Crystals that contain antimony and their Poisson's ratio, mean nearest-neighbour distance, elastic constant C11 and formation energy

The Poisson's ratio, mean nearest-neighbour distance, elastic constant C11 and formation energy shown here for 18 crystals that contain antimony were obtained by calculation, with PBEsol as the method and VASP as the program. A calculation of this kind does not establish that each crystal can be made, and some of these are known only on paper.

<table>
<tr><th>crystal</th><th>Poisson's ratio</th><th>mean nearest-neighbour distance (Å)</th><th>C11 (GPa)</th><th>formation energy (eV/atom)</th></tr>
<tr><td>InAuSb2 (P-4m2)</td><td>0.44</td><td>2.6925</td><td>70.15</td><td>0.08</td></tr>
<tr><td>Sb2SeO2 (I4/mmm)</td><td>0.39</td><td>2.4269</td><td>178.11</td><td>-0.97</td></tr>
<tr><td>CuPdSb2 (P-3m1)</td><td>0.36</td><td>2.6730</td><td>140.42</td><td>-0.25</td></tr>
<tr><td>In4Sb2AsP (P3m1)</td><td>0.31</td><td>2.6721</td><td>79.80</td><td>-0.09</td></tr>
<tr><td>Si3Sb4 (P-43m)</td><td>0.29</td><td>2.6240</td><td>75.03</td><td>0.21</td></tr>
<tr><td>MgSb2O6 (P-42_1m)</td><td>0.29</td><td>1.9471</td><td>213.70</td><td>-1.75</td></tr>
<tr><td>AlIn2Sb3 (P3m1)</td><td>0.29</td><td>2.7418</td><td>80.76</td><td>-0.07</td></tr>
<tr><td>AlGa3SbP3 (P3m1)</td><td>0.28</td><td>2.3960</td><td>117.55</td><td>-0.26</td></tr>
<tr><td>Al2GaIn3Sb6 (P-4m2)</td><td>0.28</td><td>2.7122</td><td>85.80</td><td>-0.08</td></tr>
<tr><td>K3Sb (Fm-3m)</td><td>0.28</td><td>3.6363</td><td>17.62</td><td>-0.39</td></tr>
<tr><td>Al3BiSbAs (P3m1)</td><td>0.28</td><td>2.5838</td><td>94.69</td><td>-0.10</td></tr>
<tr><td>Ga3InSb4 (P-4m2)</td><td>0.27</td><td>2.6772</td><td>85.83</td><td>-0.09</td></tr>
<tr><td>CsHgSb (P6_3/mmc)</td><td>0.27</td><td>3.2092</td><td>58.77</td><td>-0.40</td></tr>
<tr><td>BSbO4 (I-4)</td><td>0.25</td><td>1.5458</td><td>78.45</td><td>-1.69</td></tr>
<tr><td>InBSbP (R3m)</td><td>0.25</td><td>2.1886</td><td>141.95</td><td>0.13</td></tr>
<tr><td>Ba2AlSbO6 (Fm-3m)</td><td>0.24</td><td>2.1357</td><td>255.63</td><td>-2.61</td></tr>
<tr><td>GaB2SbP2 (P3m1)</td><td>0.21</td><td>2.1118</td><td>213.59</td><td>0.04</td></tr>
<tr><td>Ca3SbN (Pm-3m)</td><td>0.17</td><td>2.6048</td><td>134.97</td><td>-1.18</td></tr>
</table>

If we compare the elastic constant C11 with the mean nearest-neighbour distance, the one generally rises as the other falls, though not in every case. The tendency does not always hold. For CuPdSb2 the elastic constant C11 is 140.42 GPa, for BSbO4 it is 78.45 GPa. The mean nearest-neighbour distance of CuPdSb2 is 2.6730 Å, which is larger than the 1.5458 Å of BSbO4. By elastic constant C11 alone, In4Sb2AsP (79.80 GPa) and BSbO4 (78.45 GPa) are hard to tell apart. Their mean nearest-neighbour distances, 2.6721 Å and 1.5458 Å, are clearly different.